**The density and mean nearest-neighbour distance of crystals that contain lutetium**

For this part of the work we calculated the density and mean nearest-neighbour distance of 12 crystals that contain lutetium, using PBE as implemented in GPAW, and the results are collected in the table below. Unlike the other columns, the mean atomic mass was not calculated but taken from the formula of each crystal.

```
crystal       structure  density (g/cm³)  mean nearest-neighbour distance (Å)  mean atomic mass (u)
LuYMgO4            I4mm             6.95                               2.0254                 50.31
La2LuAlO6        P4/mmm             7.17                               2.1197                 57.58
LuFe2Si2         I4/mmm             7.82                               2.4186                 68.57
LuRh3B            Pm-3m            11.22                               2.2649                 98.90
CsLu2AsC           P4mm             5.70                               2.6865                113.96
Sr2LuIn         Heusler             5.38                               3.5980                116.26
LuPdGe           P6_3mc            10.18                               2.6886                118.01
LuZrSb           I4/mmm             8.79                               3.0460                129.32
LuIn3        Cu3Au type             8.85                               3.2540                129.86
LuNiBi     half-Heusler            11.18                               2.7738                147.55
LuYBiSb             R3m             8.25                               3.0806                148.65
LuAu2            I4/mmm            15.41                               2.9707                189.64
```

Of all the entries, Sr2LuIn shows the largest mean nearest-neighbour distance, namely 3.5980 Å, and LuYMgO4 the smallest, namely 2.0254 Å. There is a general tendency for the mean nearest-neighbour distance to be larger where the mean atomic mass is higher, even if not every crystal follows it. Against this trend, LuNiBi combines a higher mean atomic mass than Sr2LuIn (147.55 u versus 116.26 u) with a mean nearest-neighbour distance that is smaller (2.7738 Å versus 3.5980 Å).

Not all of the crystals considered here are necessarily accessible in practice, as calculations of this kind cannot show that, and some exist only on paper.